For 14 crystals that contain selenium, the density and mean nearest-neighbour distance given below were calculated with PBE+D3(BJ), using the unnamed code. Values of the mean atomic mass were not calculated but follow from the composition stated in the formula.

```
crystal     structure  density (g/cm³)  mean atomic mass (u)  mean nearest-neighbour distance (Å)
Nb3MoSeS7        P3m1             5.01                 56.50                               2.4606
NbMo3Se2S6         Pm             5.57                 60.92                               2.4301
Al3GaTeSe3         Cm             4.12                 64.40                               2.4861
Ga2Cu2Se3S       P3m1             5.35                 66.94                               2.3943
ZrSeS          P6_3mc             4.88                 67.42                               2.6134
NbWSeS3            Cm             6.68                 75.32                               2.4391
Ga3InTeSe3       P3m1             5.30                 86.06                               2.5422
Sn3TeSe4S        P3m1             5.93                 92.41                               2.7328
TaWSe2S2        P-6m2             8.42                 97.81                               2.4997
TaNbWSe6           Cm             8.36                103.50                               2.5608
W4Se7S             Pm             9.34                110.02                               2.5016
HfSe2          Pca2_1             8.33                112.14                               2.6311
HfTaSe4          P2/m             8.34                112.55                               2.6127
ZnPbTeSe         Pmm2             6.82                119.79                               2.7145
```

The mean nearest-neighbour distance and the mean atomic mass tend to increase together across the table. Contrary to this tendency, the mean atomic mass of ZrSeS (67.42 u) is lower than that of TaWSe2S2 (97.81 u), even though the mean nearest-neighbour distance of ZrSeS (2.6134 Å) is larger than that of TaWSe2S2 (2.4997 Å). The mean nearest-neighbour distance is largest for Sn3TeSe4S, at 2.7328 Å, and smallest for Ga2Cu2Se3S, at 2.3943 Å. ZrSeS and HfTaSe4 have nearly the same mean nearest-neighbour distance (2.6134 Å and 2.6127 Å) but clearly different values of mean atomic mass (67.42 u and 112.55 u).